# Calculated band gap, electron affinity and ionisation energy of films that contain arsenic

This table records the band gap, electron affinity and ionisation energy calculated for 7 films that contain arsenic. The unnamed code was used with HISS throughout. The geometries used here came from an earlier relaxation with HSE06.

| crystal | crystal structure | film | band gap (eV) | electron affinity (eV) | ionisation energy (eV) |
|---|---|---|---|---|---|
| Sr2ZnAsP(110) | Cmc2_1 | 12.2 Å | 1.429 | 1.7 | 3.1 |
| Ba2ZnAsN(010) | P2_1/m | 4.1 Å | 1.470 | 1.2 | 2.7 |
| SrMg2As2(11-20) | P-3m1 | 4.4 Å | 2.243 | 2.6 | 4.9 |
| ZnInAsSe(11-20) | R3m | 12.5 Å | 2.047 | 3.9 | 5.9 |
| Ag3AsS4(100) | Pmn2_1 | 15.5 Å | 2.686 | 4.1 | 6.8 |
| CoAs2O6(11-20) | P-31m | 9.6 Å | 4.741 | 4.6 | 9.3 |
| In4AsP3(11-20) | P3m1 | 10.5 Å | 2.133 | 3.7 | 5.8 |

Without exception, each crystal held the same rank in electron affinity as in ionisation energy.